Computed density, mean nearest-neighbour distance and minimum direct gap of crystals of space group P-3m1 that contain selenium

Using VASP with HSE06+D3, we calculated the density, mean nearest-neighbour distance and minimum direct gap of 11 crystals of space group P-3m1 that contain selenium, and the results are collected in the table. Unlike the other columns, the mean atomic mass comes directly from the formula, not from calculation.

```json
[
  {"crystal": "Bi4Sb2Se3", "density (g/cm³)": 8.100, "mean nearest-neighbour distance (Å)": 2.96, "mean atomic mass (u)": 146.3, "minimum direct gap (eV)": 0.88},
  {"crystal": "Bi4As2Se3", "density (g/cm³)": 8.104, "mean nearest-neighbour distance (Å)": 2.88, "mean atomic mass (u)": 135.9, "minimum direct gap (eV)": 0.74},
  {"crystal": "Bi4P2Se3", "density (g/cm³)": 7.794, "mean nearest-neighbour distance (Å)": 2.84, "mean atomic mass (u)": 126.1, "minimum direct gap (eV)": 0.72},
  {"crystal": "Sb2Se3", "density (g/cm³)": 5.763, "mean nearest-neighbour distance (Å)": 2.81, "mean atomic mass (u)": 96.1, "minimum direct gap (eV)": 0.57},
  {"crystal": "In2TeSe", "density (g/cm³)": 5.454, "mean nearest-neighbour distance (Å)": 2.74, "mean atomic mass (u)": 109.1, "minimum direct gap (eV)": 0.97},
  {"crystal": "ZrSn3Se8", "density (g/cm³)": 5.625, "mean nearest-neighbour distance (Å)": 2.70, "mean atomic mass (u)": 89.9, "minimum direct gap (eV)": 1.02},
  {"crystal": "In2Se3", "density (g/cm³)": 5.929, "mean nearest-neighbour distance (Å)": 2.69, "mean atomic mass (u)": 93.3, "minimum direct gap (eV)": 1.23},
  {"crystal": "Ca2Al2Se5", "density (g/cm³)": 3.754, "mean nearest-neighbour distance (Å)": 2.53, "mean atomic mass (u)": 58.8, "minimum direct gap (eV)": 1.71},
  {"crystal": "Al2Cd2Se5", "density (g/cm³)": 5.072, "mean nearest-neighbour distance (Å)": 2.49, "mean atomic mass (u)": 74.8, "minimum direct gap (eV)": 1.35},
  {"crystal": "Mg2Al2Se5", "density (g/cm³)": 3.964, "mean nearest-neighbour distance (Å)": 2.45, "mean atomic mass (u)": 55.3, "minimum direct gap (eV)": 2.21},
  {"crystal": "Zn2Al2Se5", "density (g/cm³)": 4.780, "mean nearest-neighbour distance (Å)": 2.43, "mean atomic mass (u)": 64.4, "minimum direct gap (eV)": 1.49}
]
```

In general, a larger mean nearest-neighbour distance goes with a smaller minimum direct gap in this table. Bi4Sb2Se3 and Sb2Se3 run against this tendency: Bi4Sb2Se3 has the larger mean nearest-neighbour distance of the two (2.96 Å against 2.81 Å), yet its minimum direct gap is larger (0.88 eV against 0.57 eV). Values of minimum direct gap range from 0.57 eV for Sb2Se3 up to 2.21 eV for Mg2Al2Se5.